**Crystals that contain tin: mean nearest-neighbour distance and density of states near the Fermi level**

For 17 crystals that contain tin, VASP 6.6.1 calculations at the PBEsol level give the mean nearest-neighbour distance and density of states near the Fermi level shown below.

```
crystal             mean nearest-neighbour distance (Å)  DOS within 0.2 eV of the Fermi level (states/eV per atom)
HfSn (P2_13)                                       2.91                                                       0.84
K4SnP2 (R-3m)                                      2.96                                                       0.83
FeSnAs (Pmn2_1)                                    2.39                                                       0.72
Ni3Ag3Sn2 (Amm2)                                   2.66                                                       0.56
Sn6O (P-31m)                                       2.46                                                       0.54
LaSn2 (Cmmm)                                       3.21                                                       0.51
Al5GeSn2 (P3m1)                                    2.73                                                       0.46
Lu6ZnSnC2 (P4/mmm)                                 2.53                                                       0.38
Li2CdSnPb2 (R3m)                                   2.89                                                       0.33
CuAgPdSn (R3m)                                     2.65                                                       0.33
Cu5Sn (P-6m2)                                      2.54                                                       0.33
VSnO4 (Cmmm)                                       1.94                                                       0.32
MgSn (R-3m)                                        3.05                                                       0.31
Si3Sn2C3 (R3m)                                     2.06                                                       0.24
KTiSn2O6 (Amm2)                                    2.00                                                       0.21
CdSnBiSb (R3m)                                     2.82                                                       0.18
Ge5Sn2Pb3 (I-4m2)                                  2.69                                                       0.14
```

Density of states near the Fermi level ranges from 0.14 states/eV per atom for Ge5Sn2Pb3 to 0.84 states/eV per atom for HfSn. Density of states near the Fermi level and mean nearest-neighbour distance are not clearly related in these data.